### A comparison of surface energy, mean nearest-neighbour distance, minimum direct gap and ionisation energy across films with (100) faces

For 8 films with (100) faces, the surface energy, mean nearest-neighbour distance, minimum direct gap and ionisation energy were calculated with r2SCAN+D3(BJ), using the unnamed plane-wave code, and the results are collected in the following table.

| crystal | crystal structure | film | surface energy (J/m²) | mean nearest-neighbour distance (Å) | minimum direct gap (eV) | ionisation energy (eV) |
|---|---|---|---|---|---|---|
| Ag2HgGeSe4(100) | I-42m | 11.8 Å | 0.536 | 2.4415 | 1.156 | 6.10 |
| NaScZn4N4(100) | P2/m | 17.3 Å | 1.077 | 2.0551 | 1.199 | 3.75 |
| ZrSO(100) | P4/nmm | 19.9 Å | 1.253 | 2.3317 | 1.439 | 6.09 |
| ZnP2(100) | Pna2_1 | 18.4 Å | 0.798 | 2.2210 | 1.857 | 5.18 |
| Zn4CdTe4Se(100) | Imm2 | 6.4 Å | 0.473 | 2.5407 | 2.147 | 5.53 |
| GaAlN2(100) | P-4m2 | 11.0 Å | 2.522 | 1.8730 | 2.725 | 5.80 |
| Sr2HfSnO6(100) | I4/m | 5.6 Å | 1.418 | 2.0787 | 3.691 | 5.62 |
| LaScO3(100) | Pnma | 5.8 Å | 1.431 | 2.0787 | 3.953 | 5.55 |

Comparing the ionisation energy with the mean nearest-neighbour distance across the table reveals no consistent pattern.